Here we look at 7 films that contain sulfur. For each one, the table gives the work function and mean nearest-neighbour distance, calculated with r2SCAN using the unnamed code.

| crystal | crystal structure | film | work function (eV) | mean nearest-neighbour distance (Å) |
|---|---|---|---|---|
| NiS(11-20) | R3m | 14.1 Å | 5.467 | 2.2058 |
| Cu2GeTeS2(100) | Imm2 | 5.9 Å | 5.391 | 2.2868 |
| TlNi2S2(101) | I4/mmm | 10.7 Å | 4.835 | 2.3303 |
| TiS(10-10) | – | 8 Å, S at the surface | 3.871 | 2.3832 |
| Sc6As2S(010) | C2/m | 7.4 Å | 3.168 | 2.5971 |
| Sn4S5(001) | I4/m | 11.1 Å | 4.715 | 2.6242 |
| ThS(110) | rock salt | 8.0 Å | 3.064 | 2.8225 |

As a rule, crystals with a larger work function have a smaller mean nearest-neighbour distance, though the rule does not hold in every case. We can see an exception when we compare Sn4S5(001) with TiS(10-10). Sn4S5(001) has the larger work function (4.715 eV against 3.871 eV), and yet its mean nearest-neighbour distance of 2.6242 Å is larger than the 2.3832 Å of TiS(10-10). The mean nearest-neighbour distance spans a range from 2.2058 Å for NiS(11-20) up to 2.8225 Å for ThS(110). These are the smallest and largest values in the table.